In this section we compare 10 crystals that contain oxygen. With PBEsol in VASP 6.6.1, we calculate their electronic permittivity, mean nearest-neighbour distance and birefringence, which the table lists.

```
crystal             electronic relative permittivity  mean nearest-neighbour distance (Å)  birefringence, extraordinary less ordinary index
KCaCO3F (P-6m2)                                 2.46                                1.768                                           −0.1307
YTaGe2O8 (I-4)                                  4.96                                1.842                                           −0.0875
CaTiO3 (R3m)                                    5.80                                1.978                                           −0.0793
HfPbO3 (P4mm)                                   6.12                                2.134                                           −0.0752
BeO (P4_2/mnm)                                  3.04                                1.618                                           −0.0143
KBaNbSnO6 (F-43m)                               4.86                                2.170                                            0.0000
BaTaAlPbO6 (F-43m)                              5.66                                2.123                                            0.0000
NaIO3 (P2_13)                                   3.56                                1.949                                            0.0000
Rb3TaO8 (I-42m)                                 2.79                                1.868                                            0.0066
LuYH6O6 (P-6)                                   3.48                                1.177                                            0.0716
```

Most crystals follow one pattern here: the larger the mean nearest-neighbour distance, the higher the electronic permittivity. Compared with CaTiO3, KBaNbSnO6 goes against the trend. It has a larger mean nearest-neighbour distance, 2.170 Å instead of 1.978 Å, and still its electronic permittivity of 4.86 is lower than the 5.80 of CaTiO3.